For 6 crystals of space group Pnma that contain silicon, the table gives the band gaps. These are calculated values, obtained with optB88-vdW in SIESTA. We did not relax the structures with the same method: that step had already been done with PBEsol. Note the difference in origin: the mean atomic mass follows from the formula, while the other values were calculated.

| crystal | mean atomic mass (u) | band gap (eV) |
|---|---|---|
| SrSi2 | 47.9 | 0.52 |
| PtSi | 111.6 | 0.00 |
| CaSi2 | 32.1 | 0.17 |
| BaSi2 | 64.5 | 0.69 |
| HfPtSi | 133.9 | 0.00 |
| TiPtSi | 90.3 | 0.00 |

In most of the table, the band gap falls as the mean atomic mass rises, so that a higher mean atomic mass tends to come with a smaller band gap. BaSi2 and CaSi2 go against this. Although BaSi2 has the higher mean atomic mass of the two (64.5 u and 32.1 u), its band gap of 0.69 eV is larger than the 0.17 eV of CaSi2. Of the crystals in the table, 3 contain platinum. Their mean band gap is 0.00 eV, while that of the others is 0.46 eV.